## On the minimum direct gaps of crystals that contain nitrogen

Calculations with CP2K 2026.2 at the LDA level furnish the minimum direct gaps of the 10 crystals that contain nitrogen collected in the following table. All structures had been relaxed beforehand at the r2SCAN level. The column giving the mean atomic mass is derived from the formula, not from the calculations.

```
crystal    structure  minimum direct gap (eV)  mean atomic mass (u)
Y6ScInN8        C2/m                      0.6                    50
YScInN3         I4mm                      0.6                    48
Al3In5N8        C2/m                      1.2                    48
CsCSN           Pnma                      4.1                    48
LaTiNO2         Pmma                      0.7                    47
Al6As3P2N       P3m1                      0.2                    39
YSc2GaN4        R-3m                      1.3                    38
Na3V6N11        P4bm                      1.2                    26
Sc2AlBN4          Pm                      0.4                    23
GaB4N5           R3m                      3.0                    18
```

Knowing the minimum direct gap of a crystal in this set would tell one little about its mean atomic mass.